We calculated the layer spacing, ionisation energy and electron affinity of 10 sheets that contain nitrogen with PBE+D3(BJ) as implemented in VASP 6.6.1, and the table that follows reports the values obtained.

```json
[
  {"crystal": "ZrSnN2Cl2", "form": "2 layers", "layer spacing (Å)": 9.461, "ionisation energy (eV)": 7.030, "electron affinity (eV)": 5.682},
  {"crystal": "TiBrN", "form": "2 layers", "layer spacing (Å)": 8.290, "ionisation energy (eV)": 6.226, "electron affinity (eV)": 5.630},
  {"crystal": "ZrTiN2Cl2", "form": "2 layers", "layer spacing (Å)": 7.970, "ionisation energy (eV)": 6.610, "electron affinity (eV)": 5.467},
  {"crystal": "HfTiN2Cl2", "form": "2 layers", "layer spacing (Å)": 7.945, "ionisation energy (eV)": 6.329, "electron affinity (eV)": 5.221},
  {"crystal": "ZrNCl", "form": "2 layers", "layer spacing (Å)": 9.200, "ionisation energy (eV)": 6.588, "electron affinity (eV)": 4.752},
  {"crystal": "ZrBrN", "form": "parallel, Br over N", "layer spacing (Å)": 9.756, "ionisation energy (eV)": 6.170, "electron affinity (eV)": 4.610},
  {"crystal": "NbAlBr2N2", "form": "2 layers", "layer spacing (Å)": 5.654, "ionisation energy (eV)": 5.461, "electron affinity (eV)": 4.426},
  {"crystal": "ZrHf3N4Cl4", "form": "2 layers", "layer spacing (Å)": 9.201, "ionisation energy (eV)": 6.562, "electron affinity (eV)": 4.424},
  {"crystal": "HfIN", "form": "2 layers", "layer spacing (Å)": 10.399, "ionisation energy (eV)": 4.956, "electron affinity (eV)": 4.005},
  {"crystal": "BiAsN2F2", "form": "2 layers", "layer spacing (Å)": 6.152, "ionisation energy (eV)": 6.048, "electron affinity (eV)": 3.766}
]
```

- The calculated ionisation energy reaches its largest value for ZrSnN2Cl2, namely 7.030 eV, and its smallest for HfIN, namely 4.956 eV.
- The ionisation energy and the electron affinity broadly rise together: crystals whose ionisation energy is higher usually also have a larger electron affinity.
- One pair that departs from this trend is ZrNCl and TiBrN. Although the ionisation energy of ZrNCl is higher (6.588 eV compared with 6.226 eV), its electron affinity of 4.752 eV is smaller than the 5.630 eV found for TiBrN.
- A second departure from this tendency appears for ZrHf3N4Cl4 and ZrBrN: although ZrHf3N4Cl4 has the higher ionisation energy (6.562 eV against 6.170 eV), its electron affinity of 4.424 eV is smaller than the 4.610 eV found for ZrBrN.
- Averaged over the 5 crystals that contain chlorine, the ionisation energy comes to 6.624 eV, compared with 5.772 eV for the others.